Table of band gaps: crystals that contain oxygen

This table holds calculated band gaps for 15 crystals that contain oxygen. The calculations were done in VASP 6.6.1 at the G0W0@PBE level. Structural relaxation was done beforehand, with LDA. The mean atomic mass column needs no calculation, since it follows from the formula alone.

| crystal | band gap (eV) | mean atomic mass (u) |
|---|---|---|
| CO2 (P4_12_12) | 9.78 | 14.7 |
| MgO (P4_2/mnm) | 5.88 | 20.2 |
| ZrO2 (P4_2/nmc) | 5.55 | 41.1 |
| GeO2 (I4_1/amd) | 5.00 | 34.9 |
| Ba2TiSnO6 (Fm-3m) | 4.86 | 53.7 |
| NaLiTaNbO6 (R3) | 4.75 | 40.0 |
| Sc2AlBiO6 (R3) | 4.07 | 42.2 |
| NaLiTaVO6 (R3) | 3.78 | 35.8 |
| K2TaNbO6 (R3m) | 3.51 | 44.8 |
| TiO2 (rutile) | 3.23 | 26.6 |
| GaInO3 (P6_3/mmc) | 3.19 | 46.5 |
| ScNbO4 (P-4m2) | 3.05 | 33.6 |
| NaNbO3 (P4/mbm) | 2.76 | 32.8 |
| Sr2NbAlO6 (P4/mmm) | 2.32 | 39.1 |
| TaVO5 (Pm) | 2.06 | 44.6 |

The band gap ranges from 2.06 eV for TaVO5 to 9.78 eV for CO2. For this set of crystals, the band gap and the mean atomic mass appear to vary independently of each other. Although TiO2 and GaInO3 agree closely in band gap (3.23 eV, 3.19 eV), they differ clearly in mean atomic mass (26.6 u, 46.5 u).